# Calculated values: Young's modulus, entropy at 298 K and longitudinal speed of sound of crystals that contain bromine

The table lists Young's modulus, entropy at 298 K and longitudinal speed of sound for 11 crystals that contain bromine. All values were calculated with PBEsol in VASP.

```
crystal           Young's modulus (GPa)  entropy at 298 K (J/(K·mol of atoms))  longitudinal speed of sound (km/s)
SrHBr (P4/nmm)                     57.3                                  29.71                               3.923
SrCa3Br2N2 (Pm)                    88.2                                  30.61                               5.161
Ca2PBr (R-3m)                      58.8                                  34.69                               4.800
Ba3SrBr2N2 (Pm)                    53.9                                  41.74                               3.703
Cu4Br3Cl (P-43m)                   32.6                                  43.33                               3.696
Cu4IBr3 (P-43m)                    38.1                                  44.20                               3.557
Cu2IBr (P-4m2)                     40.1                                  44.34                               3.501
K4Br3Cl (Pm-3m)                    21.8                                  46.90                               3.239
Rb4BrCl3 (Pm-3m)                   20.5                                  49.54                               2.964
AgBr (rock salt)                   29.5                                  51.77                               3.119
CsBr (rock salt)                   14.8                                  58.47                               2.306
```

Most pairs of crystals follow one pattern. The one with the higher entropy at 298 K has the lower longitudinal speed of sound. This does not hold for SrCa3Br2N2 and SrHBr. SrCa3Br2N2 has the higher entropy at 298 K of the two, 30.61 J/(K·mol of atoms) against 29.71 J/(K·mol of atoms). Its longitudinal speed of sound of 5.161 km/s is higher than the 3.923 km/s of SrHBr. Of these crystals, SrCa3Br2N2 has the highest longitudinal speed of sound, at 5.161 km/s. CsBr has the lowest longitudinal speed of sound, at 2.306 km/s. Averaged over the 3 crystals that contain strontium, the longitudinal speed of sound is 4.262 km/s. For the others it is 3.398 km/s.